The volume per atom and density of crystals that contain nitrogen

For 11 crystals that contain nitrogen, the following table gives the volume per atom and density as calculated with MACE-MPA-0 in MACE 0.3.16. The mean atomic mass is included for reference and follows from the formula alone.

| crystal | structure | volume per atom (Å³) | mean atomic mass (u) | density (g/cm³) |
|---|---|---|---|---|
| Al5BN6 | P3m1 | 9.909 | 19.15 | 3.21 |
| Sc3AlN4 | Imm2 | 12.605 | 27.23 | 3.59 |
| Al5InN6 | Cm | 11.457 | 27.81 | 4.03 |
| Al2GaSbN4 | Pm | 12.952 | 37.68 | 4.83 |
| ZrTiN2O | Cc | 11.951 | 36.62 | 5.09 |
| Sc3Ga2N5 | R-3m | 10.757 | 34.43 | 5.32 |
| In3SbPN | Imm2 | 25.057 | 85.20 | 5.65 |
| ZrTi3N4 | Cmmm | 10.275 | 36.36 | 5.88 |
| Zr5TiV2C4N4 | P2/m | 11.326 | 44.37 | 6.51 |
| HfTi2N3 | C2/c | 10.377 | 52.71 | 8.43 |
| Hf2Ti2C3N | R3m | 11.246 | 62.84 | 9.28 |

A higher mean atomic mass mostly goes with a higher density here, although the trend is not strict. Not all crystals follow this pattern. The mean atomic mass is higher for Al2GaSbN4 (37.68 u) than for Sc3Ga2N5 (34.43 u), whereas the density of Al2GaSbN4 (4.83 g/cm³) is lower than that of Sc3Ga2N5 (5.32 g/cm³).

For Al2GaSbN4, the volume per atom is 12.952 Å³, while for Sc3Ga2N5 it is 10.757 Å³. That difference explains why Al2GaSbN4 is less dense than Sc3Ga2N5 despite its heavier atoms, since density is the mean atomic mass divided by the volume per atom. Looking down the density column, the largest value belongs to Hf2Ti2C3N (9.28 g/cm³) and the smallest to Al5BN6 (3.21 g/cm³).